### Volume per atom and band gap for a set of crystals that contain potassium

The table below lists the volume per atom and band gap of 13 crystals that contain potassium, all calculated with PBEsol in VASP.

```
crystal,volume per atom (Å³),band gap (eV)
K2PtI2Br2 (Cmmm),36.101,1.03
KV2HO6 (R3),12.379,2.20
K2NaBiF6 (P4/mmm),18.695,3.31
KMo3S3 (P6_3/m),20.793,0.00
KInSn2O6 (P4/mmm),13.058,0.00
KYSO (Pmm2),26.173,1.59
KAg (P4/mmm),31.706,0.00
KAgO2 (Cmcm),18.745,1.05
K3LaI6 (Fm-3m),51.719,3.17
KAg3 (Cu3Au type),20.982,0.00
KTaS3 (cubic perovskite),22.261,0.00
KEuHfMoO6 (F-43m),12.800,0.00
KBrF6 (R-3),15.138,3.89
```

Sorting the crystals by volume per atom does not bring any clear order to the band gap. With volumes per atom of 18.695 Å³ and 18.745 Å³, K2NaBiF6 and KAgO2 are close in this respect, yet the band gap is 3.31 eV for the one and 1.05 eV for the other.

Keep in mind that PBEsol usually underestimates band gaps compared with measurement.